### Surface energy and mean nearest-neighbour distance of films that contain scandium

This memo covers 14 films that contain scandium. For each one the table gives the surface energy and mean nearest-neighbour distance, calculated with PET-OMat-S in UPET.

| crystal | crystal structure | film | surface energy (J/m²) | mean nearest-neighbour distance (Å) |
|---|---|---|---|---|
| Sc2Nb2AgAu(010) | Cm | 6.1 Å | 1.373 | 2.7304 |
| YScAlN3(11-20) | P3m1 | 4.8 Å | 2.241 | 2.0525 |
| Y2Sc2AlPN4(010) | Imm2 | 6.8 Å | 1.043 | 2.1690 |
| Sc2V(11-20) | P-6m2 | 11.7 Å | 1.205 | 2.7868 |
| MgScGe2(010) | Amm2 | 4.0 Å | 1.035 | 2.6411 |
| Sc2GaN3(100) | Cmc2_1 | 16.1 Å | 1.411 | 2.0162 |
| Sc2BiP(11-20) | P6_3/mmc | 9.4 Å | 1.035 | 2.6657 |
| ScNbC2(11-20) | R-3m | 6.4 Å | 2.615 | 2.1035 |
| Sc3CoC4(010) | Immm | 6.4 Å | 2.110 | 1.8135 |
| Sc3AlInN5(110) | I4mm | 4.5 Å | 0.927 | 2.0964 |
| Y2ScInN4(110) | P4mm | 7.1 Å | 0.858 | 2.2813 |
| YSc2N3(001) | Immm | 19.5 Å | 2.751 | 2.2237 |
| ScAlGaN3(110) | I4mm | 8.6 Å | 0.832 | 2.0410 |
| ScTaB2(100) | Pmn2_1 | 4.7 Å | 2.587 | 2.0741 |

I find the largest mean nearest-neighbour distance for Sc2V(11-20), 2.7868 Å, and the smallest mean nearest-neighbour distance for Sc3CoC4(010), 1.8135 Å. I see no clear relation between mean nearest-neighbour distance and surface energy in this table.